For 14 point defects in crystals that contain carbon I calculated the density of states near the Fermi level and distance to the site's neighbours with PBEsol, running the calculations in VASP. The results are in the table that follows.

| crystal | crystal structure | defect | DOS within 0.4 eV of the Fermi level (states/eV per atom) | mean distance to neighbours (Å) |
|---|---|---|---|---|
| Si3C2 | R3m | 6.25% B | 0.2 | 1.6441 |
| Al3InC3 | P-6m2 | 8.33% N | 0.2 | 2.0283 |
| Si2GeC | Cm | 8.33% Ga | 0.1 | 2.0686 |
| CrMoC2 | P6_3/mmc | Nb-doped, cell of 32 atoms | 0.6 | 2.1710 |
| Ti7CN6 | R-3m | 16.7% O | 0.4 | 2.1878 |
| Ti2CN | R-3m | O-doped, cell of 28 atoms | 0.3 | 2.1899 |
| ZrTa2C3 | P-3m1 | W-doped, cell of 24 atoms | 0.3 | 2.2118 |
| Zr3CN2 | P-3m1 | Ta-doped, cell of 24 atoms | 0.3 | 2.2164 |
| ZrC | rock salt | Ta-doped, cell of 32 atoms | 0.2 | 2.2721 |
| TaWCN | Pmm2 | 12.5% Si | 0.1 | 2.3440 |
| Ti2Ta2NbC5 | R3m | 5% P | 0.3 | 2.3861 |
| Hf2Ta3C5 | R-3m | P-doped, cell of 30 atoms | 0.3 | 2.4374 |
| Ti2GeC | P6_3/mmc | 12.5% Al | 0.4 | 2.9073 |
| TiTaAlC | P-3m1 | Zn-doped, cell of 32 atoms | 0.3 | 2.9536 |

In this table I see no clear relation between the distance to the site's neighbours and the density of states near the Fermi level. The distance to the site's neighbours ranges from 1.6441 Å for Si3C2 with 6.25% B to 2.9536 Å for Zn-doped TiTaAlC.